We calculated the shear modulus and band gap of 6 crystals that contain lutetium with r2SCAN+rVV10, using the unnamed code, and collect the results here.

| crystal | structure | shear modulus (GPa) | band gap (eV) |
|---|---|---|---|
| Lu2Zr2O7 | Fd-3m | 98 | 2.74 |
| Lu3ScAu4Sn4 | P-43m | 51 | 0.15 |
| Lu2Hf2O7 | Fd-3m | 104 | 3.11 |
| LuSc3Au4Sn4 | P-43m | 52 | 0.22 |
| LuMg3 | Cu3Au type | 14 | 0.00 |
| LaLuZr2O7 | Imma | 93 | 3.56 |

The shear modulus is highest for Lu2Hf2O7, with 104 GPa, and lowest for LuMg3, with 14 GPa. As a rule, the band gap is larger where the shear modulus is higher, with some exceptions. One exception is Lu2Zr2O7, with a shear modulus of 98 GPa and a band gap of 2.74 eV, compared with LaLuZr2O7, with a shear modulus of 93 GPa and a band gap of 3.56 eV. Its shear modulus is higher, but its band gap is smaller. Averaged over the 3 crystals that contain oxygen, the shear modulus is 98 GPa. For the rest of the table it is 39 GPa.